Numerical experiment: density, Poisson's ratio and shear modulus of crystals that contain zinc

In this experiment 9 crystals that contain zinc were calculated with PBE+D3(BJ) in VASP, and their density, Poisson's ratio and shear modulus are set out below.

```
crystal   structure  density (g/cm³)  Poisson's ratio  shear modulus (GPa)
ZnSe         P4/nmm              5.6             0.22                21.07
ZnSe         P6_222              5.9             0.29                33.84
MgZnH4O4       P2/m              3.3             0.23                37.96
ZnSiN2          R3m              4.8             0.28                92.42
Zn2PCl         P3m1              3.7             0.34                14.24
Mg2ZnCl6       C2/m              2.8             0.27                12.66
Zn3SeS2        C222              5.1             0.29                38.47
ZnSiN2         P3m1              4.8             0.28                93.80
ZnSn3O4        Amm2              5.8             0.25                20.64
```

Ordering the crystals by shear modulus does not bring the density into any recognisable order. Averaged over the 3 crystals that contain selenium, the density is 5.5 g/cm³, against 4.2 g/cm³ for the others.